Calculations with vdW-DF, performed in SIESTA, provide the band gaps of the 16 crystals that contain lanthanum tabulated below. Prior to these calculations, the structures had been relaxed with r2SCAN. Unlike the other columns, the mean atomic mass is derived from the formula alone and not from the calculations.

\begin{tabular}{lrrr}
\hline
crystal & structure & mean atomic mass (u) & band gap (eV) \\
\hline
La2Bi & I4/mmm & 162.27 & 0.000 \\
SrLa3Bi2 & Immm & 153.72 & 0.000 \\
SrLaBi & Imm2 & 145.17 & 0.000 \\
Sr3LaBi2 & Immm & 136.62 & 0.000 \\
La2InNi2 & P4/mbm & 102.01 & 0.000 \\
CsLaPb2O6 & P4/mmm & 78.22 & 0.000 \\
La3LuO6 & Pm & 68.77 & 3.889 \\
LaTaO4 & C2/c & 63.98 & 4.135 \\
CsLaSn2O6 & P4/mmm & 60.52 & 0.924 \\
La3YO6 & Pm & 60.16 & 3.933 \\
LaNbS4 & C2/c & 60.01 & 0.556 \\
La3NbO7 & Pnma & 56.51 & 3.059 \\
La3ScO6 & Amm2 & 55.77 & 3.798 \\
La3AlO6 & Amm2 & 53.97 & 3.116 \\
LaNbO4 & C2/c & 49.30 & 3.778 \\
LaScAl2O6 & Imm2 & 33.38 & 3.693 \\
\hline
\end{tabular}

The mean atomic mass and the band gap show a broad tendency to run in opposite directions. Crystals with a higher mean atomic mass mostly have a smaller band gap. A counterexample is provided by LaTaO4 and La3AlO6. The former has the higher mean atomic mass, 63.98 u as opposed to 53.97 u, but the larger band gap, 4.135 eV as opposed to 3.116 eV. Averaged over the 10 crystals that contain oxygen, the band gap is 3.033 eV. The average for the other crystals is 0.093 eV.

It should be kept in mind that not every crystal considered here is known to be synthesisable. Some exist only as calculated structures.